Using VASP with PBE, I obtained effective electron mass, minimum direct gap and density for 10 crystals that contain mercury. These are listed in the table.

| crystal | electron mass (mₑ) | minimum direct gap (eV) | density (g/cm³) |
|---|---|---|---|
| Mg2HgO3 (Cm) | 0.28 | 0.63 | 5.909 |
| CdHgC2O6 (R-3) | 0.60 | 2.27 | 5.745 |
| ZnHgPb6Se8 (P2/m) | 0.18 | 0.77 | 7.532 |
| Mg2Zn3Hg3S8 (P3m1) | 0.12 | 0.43 | 4.898 |
| CaZn2HgS4 (P3m1) | 0.16 | 0.99 | 4.259 |
| Mg3Hg3Se5S (Cm) | 0.05 | 0.32 | 5.421 |
| Mg2HgS3 (P6_3mc) | 0.17 | 1.11 | 3.930 |
| Be2CdHgTe4 (P3m1) | 0.09 | 0.74 | 5.975 |
| HgSO4 (Pmn2_1) | 0.36 | 1.60 | 5.996 |
| K4HgP2 (R-3m) | 0.29 | 1.01 | 2.709 |

The highest density in the table belongs to ZnHgPb6Se8 (7.532 g/cm³), the lowest to K4HgP2 (2.709 g/cm³). In this table, knowing the effective electron mass of a crystal tells me little about its density.

Some of these crystals exist only on paper, and calculations like these do not show whether they can all be made.